Crystals of space group P-6m2 that contain oxygen, with calculated volume per atom and density

The table listed the volume per atom and density of 9 crystals of space group P-6m2 that contain oxygen, calculated with PET-OMAD-S in UPET. Mean atomic masses were taken from the composition given by each formula and were not part of the calculated results.

| crystal | volume per atom (Å³) | density (g/cm³) | mean atomic mass (u) |
|---|---|---|---|
| HfSiO4 | 22.90 | 3.270 | 45 |
| TiSiO4 | 20.51 | 1.888 | 23 |
| ZnIn2SnO6 | 12.67 | 6.681 | 51 |
| Lu2ScGaO6 | 12.58 | 7.400 | 56 |
| Ga2InCuO4 | 11.85 | 6.690 | 48 |
| MgVCu2O4 | 11.05 | 5.002 | 33 |
| Al2InCuO4 | 10.90 | 5.642 | 37 |
| Sc2AlGaO6 | 10.66 | 4.401 | 28 |
| LiO | 8.24 | 2.312 | 11 |

No crystal in the table exceeded Lu2ScGaO6 in density, which came to 7.400 g/cm³, and none fell below TiSiO4, at 1.888 g/cm³. Crystals with a higher density tended to have a higher mean atomic mass as well.

The tendency did not hold for MgVCu2O4 and HfSiO4. With a higher density (5.002 g/cm³ against 3.270 g/cm³), MgVCu2O4 nevertheless had the lower mean atomic mass of the two (33 u against 45 u). The volume per atom was 22.90 Å³ for HfSiO4 and 11.05 Å³ for MgVCu2O4. This difference accounted for HfSiO4 being the less dense crystal despite its heavier atoms. For the 3 crystals that contain indium, the mean density came to 6.338 g/cm³. The remaining crystals averaged 4.045 g/cm³.